Below are 11 crystals that contain tin. The density and mean nearest-neighbour distance shown for them are PBEsol results from VASP 6.6.1. The mean atomic mass needs no calculation of this kind. You can read it off the formula.

| crystal | structure | density (g/cm³) | mean atomic mass (u) | mean nearest-neighbour distance (Å) |
|---|---|---|---|---|
| SnSeO | P2_13 | 6.9 | 71.2 | 2.3312 |
| NbFeSn2O6 | P4/mmm | 6.6 | 48.2 | 2.0796 |
| Ge3SnSe4 | Cmmm | 6.0 | 81.6 | 2.7958 |
| KLaZrSnO6 | I-4 | 6.0 | 48.4 | 2.1730 |
| BaNa2SnO4 | C2/m | 4.9 | 45.8 | 2.2288 |
| Si3Sn2 | R-3m | 4.2 | 64.3 | 2.5002 |
| YInMoSnS8 | I-4m2 | 3.8 | 56.2 | 2.3586 |
| KLiSnN2 | P-4m2 | 3.8 | 38.6 | 2.2433 |
| Li2SnBr4Cl2 | I4/mmm | 3.4 | 58.1 | 2.7356 |
| Si6GeSn | P3m1 | 3.4 | 45.0 | 2.3929 |
| Si3SnO8 | P3 | 2.6 | 27.6 | 1.6429 |

Put the mean nearest-neighbour distance next to the mean atomic mass. Where the mean nearest-neighbour distance is larger, the mean atomic mass is mostly higher as well. Not every pair follows this. For KLiSnN2, the mean nearest-neighbour distance is 2.2433 Å, above the 2.0796 Å of NbFeSn2O6. But the mean atomic mass of KLiSnN2 is 38.6 u, which is lower than the 48.2 u of NbFeSn2O6. One more exception involves Si6GeSn and KLaZrSnO6. On mean nearest-neighbour distance, Si6GeSn is ahead with the larger value: 2.3929 Å against 2.1730 Å. On mean atomic mass, though, Si6GeSn comes out lower: 45.0 u against 48.4 u. In the table, Ge3SnSe4 has the largest mean nearest-neighbour distance. That value is 2.7958 Å. At the other end sits Si3SnO8, with 1.6429 Å.